Tabulated are calculated Debye temperature and bulk modulus (MACE-MPA-0, MACE 0.3.16) for 13 crystals of space group C2/c.

```
crystal     elastic Debye temperature (K)  bulk modulus (GPa)
CaAg2O2                             184.7                37.0
GeSnO3                              324.4                53.4
Cu2GeO2                             280.9                56.6
NaFeSn2O6                           325.5                71.3
PdAs2                               278.2                81.2
Ga2Ge2O7                            454.1                88.9
LaBiO4                              339.4               108.5
ScGaO3                              453.8               110.7
Na2Al3AgO6                          601.4               144.1
YScSi2O7                            588.8               145.6
Zr2HfO                              328.0               147.4
PtP2                                408.8               158.9
Hf2CrN3                             435.8               210.7
```

The bulk modulus ranges from 37.0 GPa for CaAg2O2 to 210.7 GPa for Hf2CrN3. A higher bulk modulus tends to go with a higher Debye temperature.

Zr2HfO and Ga2Ge2O7 run against this trend. The bulk modulus of Zr2HfO is higher (147.4 GPa against 88.9 GPa), but its Debye temperature is lower (328.0 K against 454.1 K). Averaged over the 3 crystals that contain germanium, the bulk modulus is 66.3 GPa. The remaining crystals average 121.5 GPa.